For this exercise we take 16 films that contain titanium and tabulate their mean nearest-neighbour distance and surface energy. Every value was calculated with SevenNet-l3i5, using SevenNet 0.13.0.

\begin{tabular}{lrrrr}
\hline
crystal & crystal structure & film & mean nearest-neighbour distance (Å) & surface energy (J/m²) \\
\hline
KLaTi2O6(100) & I-42m & 8.3 Å & 2.014 & 0.8 \\
TiO2(001) & P4\_2/mnm & 5.9 Å & 1.801 & 0.9 \\
MgTi2O5(001) & Cmcm & 5.1 Å & 1.825 & 1.1 \\
TiGa3(100) & I4/mmm & 3.8 Å & 2.743 & 1.2 \\
TiAu(110) & Pmma & 3.6 Å & 2.615 & 1.4 \\
HfTiN(100) & Cmmm & 10.4 Å & 2.129 & 1.5 \\
TiAl(110) & P4/mmm & 8.0 Å & 2.811 & 1.5 \\
TiAl2CoNi2(010) & Amm2 & 4.1 Å & 2.438 & 1.6 \\
Hf2Ti2CN(010) & Cmmm & 11.4 Å & 2.152 & 1.6 \\
Ti5WC6(100) & C2/m & 12.8 Å & 2.123 & 1.8 \\
TiMo(010) & Cmmm & 13.9 Å & 2.714 & 1.9 \\
HfTiSi4(010) & Amm2 & 7.2 Å & 2.507 & 2.0 \\
TiMoP2(010) & Imm2 & 8.2 Å & 2.426 & 2.0 \\
TiNbSi4(110) & F222 & 8.3 Å & 2.507 & 2.3 \\
HfTi2N3(001) & Immm & 9.2 Å & 2.115 & 2.4 \\
TiB(001) & Pnma & 6.8 Å & 2.008 & 3.0 \\
\hline
\end{tabular}

In this table there is no clear relation between the surface energy and the mean nearest-neighbour distance.